**Calculated minimum direct gaps of crystals of space group P2/m**

Below are the minimum direct gaps of 10 crystals of space group P2/m. They were calculated, not measured. The method was LAK, and the program was VASP. The crystal structures had been relaxed with PBE+D3(BJ) before these calculations. Mean atomic masses come from the formulas alone. No calculation was needed for them.

```
crystal    minimum direct gap (eV)  mean atomic mass (u)
LiGaH4O4                       4.2                    14
GaAgH4O4                       1.6                    25
AgSbH4O4                       1.6                    30
AgBiH4O4                       1.4                    38
Al2PBrCl2                      2.5                    39
ZrSn3S8                        1.5                    59
Mo2Se3S                        1.3                    77
HfPtS4                         1.3                    84
ZrPtSe4                        0.7                   100
HfPtSe4                        0.9                   115
```

No crystal in the table exceeds the minimum direct gap of LiGaH4O4, which is 4.2 eV. None falls below that of ZrPtSe4, which is 0.7 eV. Where the minimum direct gap is larger, the mean atomic mass is mostly lower. Al2PBrCl2 does not fit this pattern when set beside GaAgH4O4. Its minimum direct gap is larger, 2.5 eV against 1.6 eV. Its mean atomic mass is higher, 39 u against 25 u. The mean minimum direct gap is 1.0 eV for the 3 crystals that contain platinum. For the rest it is 2.0 eV.